Computed mean nearest-neighbour distance and shear modulus for a set of crystals of space group Pm-3m

For 19 crystals of space group Pm-3m, the mean nearest-neighbour distance and shear modulus were computed with PBEsol. The program used was VASP 6.6.1. The table summarises the results.

| crystal | mean nearest-neighbour distance (Å) | shear modulus (GPa) |
|---|---|---|
| Rb4I3Cl | 3.580 | 5.77 |
| Na4HI3 | 3.120 | 9.61 |
| CdPb3Se4 | 2.999 | 28.20 |
| Ba3SnO | 2.917 | 27.64 |
| Na4Br3F | 2.867 | 13.57 |
| Sc4Sb3As | 2.861 | 40.20 |
| Ge3PbSe4 | 2.860 | 41.26 |
| Mg8SiPb3 | 2.845 | 26.06 |
| Li12BiSb3 | 2.815 | 26.31 |
| La3TlC | 2.795 | 36.54 |
| CsLi3F4 | 2.550 | 17.56 |
| Li4Cl3F | 2.441 | 26.20 |
| Al4P3N | 2.425 | 72.62 |
| BaMg3O4 | 2.377 | 62.22 |
| ZrHf3C4 | 2.311 | 187.15 |
| Hf3InN4 | 2.275 | 120.80 |
| AlIn3N4 | 2.270 | 117.65 |
| ScHf3N4 | 2.240 | 182.22 |
| HfRh3B | 2.206 | 114.14 |

When we compare shear modulus and mean nearest-neighbour distance, we find that they tend to move in opposite directions: a higher shear modulus mostly goes with a smaller mean nearest-neighbour distance. Not every crystal fits this picture. For CdPb3Se4 the shear modulus is 28.20 GPa, which is higher than the 17.56 GPa of CsLi3F4, but for CsLi3F4 the mean nearest-neighbour distance is 2.550 Å, and that of CdPb3Se4, 2.999 Å, is larger. It is useful to divide the table into two groups. For the 4 crystals that contain hafnium, the mean shear modulus is 151.08 GPa. For the other crystals it is 36.76 GPa.